### Films with (11-20) faces and their calculated ionisation energy, band gap and electron affinity

Calculations with VASP 6.6.1 at the rSCAN level yielded the ionisation energy, band gap and electron affinity reported below for 10 films with (11-20) faces. The geometries were taken from earlier relaxations performed with PBE.

\begin{tabular}{lrrrrr}
\hline
crystal & crystal structure & film & ionisation energy (eV) & band gap (eV) & electron affinity (eV) \\
\hline
BaPbSeS(11-20) & R3m & 9.0 Å & 4.326 & 2.204 & 2.12 \\
BeSe(11-20) & wurtzite & 3.7 Å & 6.812 & 4.265 & 2.55 \\
SrMg2N2(11-20) & P-3m1 & 5.5 Å & 3.440 & 0.392 & 3.05 \\
ZnBeO2(11-20) & P3m1 & 4.5 Å & 6.519 & 3.099 & 3.42 \\
GaAgSbCl(11-20) & R3m & 8.7 Å & 5.473 & 1.696 & 3.78 \\
Ge2SnTe2Se(11-20) & P3m1 & 4.2 Å & 4.988 & 0.972 & 4.02 \\
HgCdTe2(11-20) & R3m & 7.1 Å & 5.388 & 1.251 & 4.14 \\
In2BiSb(11-20) & – & 7 Å, Bi at the surface & 4.612 & 0.367 & 4.24 \\
Al5As3P2(11-20) & R3m & 8.0 Å & 5.838 & 1.543 & 4.30 \\
SiPbC2(11-20) & P3m1 & 6.8 Å & 4.923 & 0.174 & 4.75 \\
\hline
\end{tabular}

Across the table, the band gap generally follows the ionisation energy: where the ionisation energy is higher, the band gap is usually larger too. Not all pairs follow the trend. For Ge2SnTe2Se(11-20), the ionisation energy is higher than for BaPbSeS(11-20) (4.988 eV against 4.326 eV), while the band gap of Ge2SnTe2Se(11-20) (0.972 eV) is smaller than that of BaPbSeS(11-20) (2.204 eV).